We calculated the mean nearest-neighbour distance, maximum atomic spin moment and work function of 17 films that contain cobalt with PBEsol, using Quantum ESPRESSO, and collected the results in the table below.

```
crystal,crystal structure,film,mean nearest-neighbour distance (Å),max. spin moment of an atom (μB),work function (eV)
Co3Si2(11-20),P-6m2,3.8 Å,2.279,0.7,4.942
CaCoNiP2(100),I-4m2,7.7 Å,2.305,0.0,3.980
MnFe2Co2(001),C2/m,4.4 Å,2.332,2.7,4.377
CoCu(11-20),–,"7 Å, Co at the surface",2.362,1.8,4.543
Fe2Co5(100),C2/m,8.1 Å,2.372,2.8,4.565
Fe4Co(100),–,"11 Å, Fe at the surface",2.379,2.8,4.282
MnFeCo2(010),Imm2,8.0 Å,2.381,3.2,4.826
CoNiPt(11-20),P3m1,3.9 Å,2.381,2.0,4.957
CoNi2Pd2(110),I4mm,3.7 Å,2.386,2.0,5.051
Fe3Co2(010),Fmmm,6.0 Å,2.390,2.8,5.025
Fe3Co(010),Cmmm,5.9 Å,2.398,2.7,5.011
Fe2CoNi(100),I-4m2,6.9 Å,2.408,2.9,4.598
BaCo2As2(101),I4/mmm,11.1 Å,2.452,0.3,4.091
FeCo2(001),I4/mmm,5.3 Å,2.462,2.5,4.755
CoRh(11-20),R-3m,6.5 Å,2.463,2.0,4.554
CoCuAg2(110),P4mm,7.7 Å,2.482,1.8,4.494
LaCoAgGe2(100),I-4m2,8.4 Å,2.523,1.0,3.624
```

For the mean nearest-neighbour distance, the range runs from 2.279 Å for Co3Si2(11-20) up to 2.523 Å for LaCoAgGe2(100). The work function does not follow the mean nearest-neighbour distance in any obvious way here.